# Surface energy and mean nearest-neighbour distance across films that contain nickel

This table covers 9 films that contain nickel. It shows surface energy and mean nearest-neighbour distance. These were computed with PBEsol, using VASP.

| crystal | crystal structure | film | surface energy (J/m²) | mean nearest-neighbour distance (Å) |
|---|---|---|---|---|
| Co4Ni(001) | C2/m | 10.5 Å | 3.10 | 2.400 |
| NiSi(100) | Pnma | 12.8 Å | 2.44 | 2.263 |
| Ni2Pd(010) | Immm | 3.5 Å | 2.25 | 2.415 |
| Al4Co2NiPt(110) | P4/mmm | 4.0 Å | 2.13 | 2.469 |
| CoNiSi4(11-20) | R-3m | 5.7 Å | 1.85 | 2.291 |
| NiPt5Si3(010) | Amm2 | 22.5 Å | 1.71 | 2.384 |
| CoNiPdSi6(100) | Imm2 | 3.8 Å | 1.47 | 2.310 |
| CoNiSbI(11-20) | P3m1 | 3.9 Å | 0.42 | 2.482 |
| CoNi2O3(10-10) | P-3m1 | 5.0 Å | 0.04 | 1.817 |

Mean nearest-neighbour distance does not tell us much about surface energy here. There is no clear pattern. The mean nearest-neighbour distance of Co4Ni(001) is 2.400 Å. For NiPt5Si3(010), it is 2.384 Å, nearly the same. But the surface energy values are 3.10 J/m² and 1.71 J/m².